The following table gives maximum shift of a host atom and gap between filled and empty levels for 6 point defects in crystals that contain aluminium, as calculated by the unnamed code at the r2SCAN level.

| crystal | crystal structure | defect | max. shift of a host atom (Å) | gap between filled and empty levels (eV) |
|---|---|---|---|---|
| AlIn2AsP2 | Cm | In-on-Al antisite, cell of 36 atoms | 0.15 | 1.3 |
| Mg2Al3GaO8 | Cm | Al vacancy (4-fold site), cell of 55 atoms | 0.31 | 0.1 |
| AlGaInSb3 | Cm | Sb vacancy (next to 1 Al, 1 Ga and 2 In), cell of 35 atoms | 0.68 | 0.0 |
| Sc2AlGaN4 | I-4 | Al vacancy, cell of 31 atoms | 0.48 | 0.0 |
| AlIn6Sb7 | R3 | Sb interstitial, cell of 43 atoms | 1.46 | 0.0 |
| Li3AlGa2O6 | Cm | O vacancy (site 3 of 4), cell of 35 atoms | 0.19 | 2.1 |

Maximum shift of a host atom ranges from 0.15 Å for the In-on-Al antisite in AlIn2AsP2 to 1.46 Å for the Sb interstitial in AlIn6Sb7. Crystals with a larger maximum shift of a host atom tend to have a smaller gap between filled and empty levels. The O vacancy in Li3AlGa2O6 departs from the tendency relative to the In-on-Al antisite in AlIn2AsP2: maximum shift of a host atom 0.19 Å against 0.15 Å, gap between filled and empty levels 2.1 eV against 1.3 eV. Its gap between filled and empty levels is thus larger although its maximum shift of a host atom is larger.